# Lattice parameter a, density of states near the Fermi level and lattice parameter b of crystals of space group Fddd that contain silicon

Table 1 lists the lattice parameter a, density of states near the Fermi level and lattice parameter b of 7 crystals of space group Fddd that contain silicon. I calculated all values with r2SCAN in the unnamed code.

```json
[
  {"crystal": "ZrSi2", "a (Å)": 5.11, "DOS within 0.2 eV of the Fermi level (states/eV per atom)": 0.308, "b (Å)": 8.70},
  {"crystal": "HfSi2", "a (Å)": 5.03, "DOS within 0.2 eV of the Fermi level (states/eV per atom)": 0.287, "b (Å)": 8.58},
  {"crystal": "NbSi2", "a (Å)": 4.79, "DOS within 0.2 eV of the Fermi level (states/eV per atom)": 0.268, "b (Å)": 8.50},
  {"crystal": "TiSi2", "a (Å)": 4.78, "DOS within 0.2 eV of the Fermi level (states/eV per atom)": 0.342, "b (Å)": 8.23},
  {"crystal": "TaSi2", "a (Å)": 4.77, "DOS within 0.2 eV of the Fermi level (states/eV per atom)": 0.236, "b (Å)": 8.51},
  {"crystal": "WSi2", "a (Å)": 4.55, "DOS within 0.2 eV of the Fermi level (states/eV per atom)": 0.255, "b (Å)": 7.87},
  {"crystal": "VSi2", "a (Å)": 4.51, "DOS within 0.2 eV of the Fermi level (states/eV per atom)": 0.423, "b (Å)": 7.96}
]
```

I observe a general tendency for the lattice parameter a to be larger in crystals whose lattice parameter b is larger, with some exceptions. I find a departure from this tendency in TaSi2 and NbSi2. The lattice parameter b is 8.51 Å for TaSi2 and 8.50 Å for NbSi2, so it is larger for TaSi2, yet the lattice parameter a of TaSi2, 4.77 Å, is smaller than the 4.79 Å of NbSi2. The lattice parameter b does not vary monotonically along the series TiSi2 8.23 Å, ZrSi2 8.70 Å, HfSi2 8.58 Å, in which a single element moves down its group.